Using r2SCAN within the unnamed code, we calculated the maximum atomic spin moment and maximum gap near the Fermi level of 17 point defects in crystals that contain nitrogen. The results are collected in the table. The crystal structures were relaxed beforehand with PBEsol.

```
crystal	crystal structure	defect	max. spin moment of an atom (μB)	max. gap near the Fermi level (eV)
Ge5SnN8	Pm	Ge vacancy (site 1 of 5), cell of 27 atoms	0.7	0.50
ZrHf2Sn3N8	P1	Sn vacancy (site 3 of 3), cell of 27 atoms	0.6	0.63
MgGa2GeN4	I-4	Mg vacancy, cell of 31 atoms	0.4	0.99
Sc3Ga2InN6	Cm	Pb-doped, cell of 48 atoms	0.1	1.17
Lu3InN4	C2/m	In vacancy, cell of 31 atoms	0.2	1.39
Al3Ga2InN6	Cm	Pb-doped, cell of 48 atoms	0.2	1.47
NaLiAsPN4	I-4	S-doped, cell of 32 atoms	0.2	1.48
InBiC3N6	R3c	Sn-doped, cell of 44 atoms	0.2	1.48
Ca4GeN4	P2_1/c	Al-doped, cell of 36 atoms	0.2	1.66
SiGe5N8	Cc	Ge vacancy (site 3 of 5), cell of 27 atoms	0.7	1.75
ScAl3Ga2N6	Cm	Al vacancy (site 1 of 3), cell of 35 atoms	0.6	2.14
Si3N4	I-43d	N interstitial, cell of 29 atoms	0.2	2.24
GaAlN2	P-4m2	N vacancy, cell of 31 atoms	0.1	2.38
Hf3N2O3	Cmcm	Nb-doped, cell of 32 atoms	0.4	2.56
MgSiN2	Pna2_1	Si vacancy, cell of 31 atoms	0.6	2.88
Si2GeN4	P2_1/m	Si vacancy (site 2 of 2), cell of 41 atoms	0.7	2.90
Mg3Al2N4	C2/c	Al vacancy, cell of 35 atoms	0.3	3.05
```

The largest maximum gap near the Fermi level in the table, 3.05 eV, belongs to the Al vacancy in Mg3Al2N4, and the smallest, 0.50 eV, to the Ge vacancy in Ge5SnN8. Within this table, no clear relation between the maximum gap near the Fermi level and the maximum atomic spin moment is apparent. Separating the 4 crystals that contain silicon from the rest gives mean maximum gap near the Fermi level values of 2.44 eV and 1.61 eV, respectively.